For 6 crystals of space group Ima2 that contain phosphorus, the lattice parameter a, lattice parameter b and density were calculated with PBEsol using the unnamed code, and the results are collected below.

| crystal | a (Å) | b (Å) | density (g/cm³) |
|---|---|---|---|
| GaBP2 | 7.059 | 7.1246 | 3.8 |
| GaAlP2 | 7.715 | 7.7154 | 3.2 |
| Ga2AsP | 7.845 | 7.8469 | 4.8 |
| GaInP2 | 8.006 | 8.0193 | 4.5 |
| Ga2SbP | 8.167 | 8.1858 | 5.0 |
| GaSbP2 | 7.696 | 9.6018 | 4.8 |

GaBP2 sits at the bottom of the lattice parameter b range with 7.1246 Å, and GaSbP2 at the top with 9.6018 Å. In most cases, the higher the density, the larger the lattice parameter b. The trend does not hold for GaBP2 and GaAlP2, among others: GaBP2 has the higher density of the two (3.8 g/cm³ against 3.2 g/cm³) but a smaller lattice parameter b (7.1246 Å against 7.7154 Å).